This table reports calculated volume per atom and net spin moment per atom for 12 crystals of four elements. The calculations used PBEsol in the unnamed code. Not all of these crystals are necessarily accessible. Calculations of this kind do not decide the question, and some crystals exist only on paper.

| crystal | volume per atom (Å³) | net moment per atom (μB) |
|---|---|---|
| Na2Cu2MoO6 (C2/m) | 12.2 | 0.00 |
| Ti3Cr3Al2C4 (P-3m1) | 11.0 | 0.04 |
| YFeAsO (P4/nmm) | 14.9 | 0.04 |
| Al8FeRuOs2 (Pm) | 13.6 | 0.05 |
| ZrVCN (P3m1) | 10.6 | 0.07 |
| BaMoP2O8 (C2/m) | 14.2 | 0.17 |
| Sr2CrGeO6 (P-3m1) | 12.4 | 0.20 |
| Cs2NaCoF6 (R-3m) | 16.8 | 0.40 |
| LiNbVO4 (P4_322) | 10.9 | 0.42 |
| KCrBiO3 (Imm2) | 14.7 | 0.48 |
| GaFe2AgTe4 (Fmm2) | 27.6 | 0.85 |
| LuScMn4O8 (C2/m) | 11.9 | 1.27 |

Among the entries, the largest volume per atom belongs to GaFe2AgTe4, at 27.6 Å³, and the smallest to ZrVCN, at 10.6 Å³. No clear relation between net spin moment per atom and volume per atom is apparent in this table. For the 3 crystals that contain iron, the volume per atom averages 18.7 Å³. The other crystals average 12.7 Å³.